The density of states near the Fermi level and work function of films that contain gold

The table below lists the density of states near the Fermi level and work function of 14 films that contain gold, all calculated with PBEsol in GPAW 26.7.0. All crystal structures were first relaxed with a different method, namely PBE, and then used in these calculations.

| crystal | crystal structure | film | DOS within 0.2 eV of the Fermi level (states/eV per atom) | work function (eV) |
|---|---|---|---|---|
| ScAuGe(100) | P4/nmm | 11.9 Å | 0.53 | 3.75 |
| AuSb2(001) | Pa-3 | 13.6 Å | 0.40 | 4.33 |
| AuSn4(001) | Ccce | 9.8 Å | 0.48 | 4.31 |
| CoAuSi4(11-20) | R-3m | 3.9 Å | 0.51 | 4.65 |
| AuPdSn2(10-10) | – | 15 Å, Sn at the surface | 0.46 | 4.33 |
| CoAuAs2S2(100) | P2_1 | 11.8 Å | 0.50 | 4.71 |
| CoAu4(311) | – | 12 Å, Co at the surface | 1.00 | 5.25 |
| AgAu(101) | P4/mmm | 14.4 Å | 0.30 | 4.93 |
| Cu5Au(001) | – | 13 Å, Cu at the surface | 0.28 | 4.54 |
| CoAuSi2(100) | Pmn2_1 | 5.3 Å | 0.53 | 4.55 |
| AgAu5(100) | – | 14 Å, Au at the surface | 0.28 | 4.98 |
| InAuPdPt(110) | Pmm2 | 7.1 Å | 0.35 | 4.94 |
| CuAuSn2(11-20) | P-6m2 | 8.6 Å | 0.38 | 4.32 |
| CuAu(11-20) | WC type | 8.6 Å | 0.34 | 4.91 |

The work function and the density of states near the Fermi level do not appear to be related in any clear way for these crystals.